For 12 crystals that contain nickel, minimum optical phonon frequency and Young's modulus were computed. The method was PET-OMat-S, and the program was UPET 0.3.1. The table shows the results.

```
crystal             min. optical phonon at Γ (cm⁻¹)  Young's modulus (GPa)
Ta2Ni3Ru3 (Pmmm)                                104                    292
Mn2FeCoNi12 (Pmmm)                              148                    234
MnNi2Pt3 (P2/m)                                  72                    233
In2NiAu (P2/m)                                   40                     78
Ni4CuAgSn2 (Pm)                                  57                    114
Fe6CoNi (P4/mmm)                                148                    199
Ni3Au5 (P4mm)                                    37                     75
NiPtMo2 (Pmmm)                                  110                    267
MgNiO2 (C2/m)                                   160                    245
NiCu2Ag (P2/m)                                   73                    132
NiSeS (P2_1/c)                                   85                     98
AlGaNi2 (Heusler)                               152                    152
```

- The minimum optical phonon frequency is highest for MgNiO2 (160 cm⁻¹) and lowest for Ni3Au5 (37 cm⁻¹).
- A higher minimum optical phonon frequency mostly goes with a higher Young's modulus.
- Compare AlGaNi2 and Ta2Ni3Ru3. For AlGaNi2, the minimum optical phonon frequency is 152 cm⁻¹, for Ta2Ni3Ru3 it is 104 cm⁻¹. So the minimum optical phonon frequency of AlGaNi2 is higher. But the Young's modulus of AlGaNi2, 152 GPa, is lower than that of Ta2Ni3Ru3, 292 GPa.
- MnNi2Pt3 and NiCu2Ag almost match in minimum optical phonon frequency (72 cm⁻¹, 73 cm⁻¹). In Young's modulus they differ clearly (233 GPa, 132 GPa).